This table gives calculated mean nearest-neighbour distance and formation energy of 7 crystals that contain hafnium. The calculations were done with SevenNet-l3i5 in SevenNet.

| crystal | structure | mean nearest-neighbour distance (Å) | formation energy (eV/atom) |
|---|---|---|---|
| HfTiSbP | P3m1 | 2.60 | −0.969 |
| ZrHfN | P-42_1m | 2.25 | −1.264 |
| KLaHf2O6 | Fm-3m | 2.24 | −3.210 |
| Hf2TiO6 | P-3m1 | 2.13 | −3.220 |
| Zr2Hf2H7O | Pm | 2.04 | −0.756 |
| ZrHfTa2O8 | P-4m2 | 2.04 | −2.881 |
| HfSi2N4 | Cc | 1.77 | −1.145 |

HfTiSbP has the largest mean nearest-neighbour distance in the table (2.60 Å), and HfSi2N4 has the smallest mean nearest-neighbour distance (1.77 Å). No consistent trend connects the formation energies to the mean nearest-neighbour distances in this set. Similar mean nearest-neighbour distance does not mean similar formation energy: ZrHfN and KLaHf2O6 have mean nearest-neighbour distances of 2.25 Å and 2.24 Å, yet formation energies of −1.264 eV/atom and −3.210 eV/atom.